This file holds minimum direct gap and volume per atom for 16 crystals that contain gallium. The values come from PBEsol calculations run in VASP. The mean atomic mass is given by the formula of each crystal. It is not a result of the calculations.

```json
[
  {"crystal": "AlGa4BN6", "structure": "P3m1", "mean atomic mass (u)": 33.39, "minimum direct gap (eV)": 2.4, "volume per atom (Å³)": 10.334},
  {"crystal": "AlGa2Sb3", "structure": "P6_3mc", "mean atomic mass (u)": 88.62, "minimum direct gap (eV)": 0.2, "volume per atom (Å³)": 28.817},
  {"crystal": "Ti2GaTlS6", "structure": "Pmm2", "mean atomic mass (u)": 56.22, "minimum direct gap (eV)": 0.9, "volume per atom (Å³)": 24.026},
  {"crystal": "Ga2AsP", "structure": "F-43m", "mean atomic mass (u)": 61.34, "minimum direct gap (eV)": 1.0, "volume per atom (Å³)": 21.362},
  {"crystal": "MgScGaC2", "structure": "P-4m2", "mean atomic mass (u)": 32.60, "minimum direct gap (eV)": 0.1, "volume per atom (Å³)": 14.367},
  {"crystal": "Sr6GaN5", "structure": "P6_3/mcm", "mean atomic mass (u)": 55.46, "minimum direct gap (eV)": 0.2, "volume per atom (Å³)": 20.465},
  {"crystal": "GaInB2N4", "structure": "Cm", "mean atomic mass (u)": 32.77, "minimum direct gap (eV)": 1.9, "volume per atom (Å³)": 9.291},
  {"crystal": "GaN", "structure": "NiAs type", "mean atomic mass (u)": 41.87, "minimum direct gap (eV)": 1.7, "volume per atom (Å³)": 9.639},
  {"crystal": "Ga3B2N5", "structure": "I-4m2", "mean atomic mass (u)": 30.08, "minimum direct gap (eV)": 2.9, "volume per atom (Å³)": 8.927},
  {"crystal": "AlGaIn2N4", "structure": "Pc", "mean atomic mass (u)": 47.80, "minimum direct gap (eV)": 0.9, "volume per atom (Å³)": 12.989},
  {"crystal": "Al2GaSb2P", "structure": "Cm", "mean atomic mass (u)": 66.36, "minimum direct gap (eV)": 0.8, "volume per atom (Å³)": 25.804},
  {"crystal": "Ga2Si2O7", "structure": "C2/m", "mean atomic mass (u)": 27.96, "minimum direct gap (eV)": 3.7, "volume per atom (Å³)": 10.415},
  {"crystal": "Sc3Al3Ga2N8", "structure": "Cmm2", "mean atomic mass (u)": 29.21, "minimum direct gap (eV)": 2.6, "volume per atom (Å³)": 12.051},
  {"crystal": "Al3GaCu4O8", "structure": "P-3m1", "mean atomic mass (u)": 33.30, "minimum direct gap (eV)": 2.3, "volume per atom (Å³)": 10.179},
  {"crystal": "YSc2GaN4", "structure": "Imm2", "mean atomic mass (u)": 38.07, "minimum direct gap (eV)": 0.3, "volume per atom (Å³)": 11.751},
  {"crystal": "Al5GaP6", "structure": "P-4m2", "mean atomic mass (u)": 32.54, "minimum direct gap (eV)": 1.4, "volume per atom (Å³)": 20.412}
]
```

The minimum direct gap is largest for Ga2Si2O7 and smallest for MgScGaC2. The values are 3.7 eV and 0.1 eV. Crystals with a larger minimum direct gap mostly have a smaller volume per atom. There are exceptions. Compare Ti2GaTlS6 and MgScGaC2. Ti2GaTlS6 has the larger minimum direct gap, 0.9 eV against 0.1 eV. But its volume per atom is larger, 24.026 Å³ against 14.367 Å³.